We calculated the maximum atomic spin moments of 16 crystals of three elements with TPSS, running the calculations in VASP 6.6.1. The table gathers the results. Before these calculations, the crystal structures had been relaxed with a different method, rev-vdW-DF2. The mean atomic mass is listed for convenience. It is taken from the formula, not from the calculations.

| crystal | structure | max. spin moment of an atom (μB) | mean atomic mass (u) |
|---|---|---|---|
| Mn2PCl | P4mm | 3.57 | 44.08 |
| VMoS4 | P-6m2 | 0.80 | 45.86 |
| Ga2NiS4 | C2/m | 1.23 | 46.63 |
| Mn2AsCl | P4mm | 3.65 | 55.06 |
| Mn2SbCl | P4mm | 3.61 | 66.77 |
| ReSnS4 | P3m1 | 0.80 | 72.19 |
| VMoSe4 | P-6m2 | 0.92 | 77.13 |
| Cr2TeSe2 | R3m | 3.08 | 77.91 |
| VTeSe | P-3m1 | 0.89 | 85.84 |
| MnBi2S4 | R-3m | 4.36 | 85.88 |
| Mn2BiCl | P4mm | 3.57 | 88.58 |
| ReSnSe4 | P-3m1 | 0.91 | 103.47 |
| VMoTe4 | P-6m2 | 0.94 | 109.55 |
| MnBi2Se4 | R-3m | 4.34 | 112.68 |
| ReMoTe4 | P-6m2 | 0.67 | 132.09 |
| MnBi2Te4 | R-3m | 4.27 | 140.47 |

It is worth checking whether mean atomic mass and maximum atomic spin moment are related. In this table they show no clear connection. Even with nearly equal mean atomic mass, at 77.13 u for VMoSe4 and 77.91 u for Cr2TeSe2, the two crystals differ clearly in maximum atomic spin moment, which is 0.92 μB and 3.08 μB.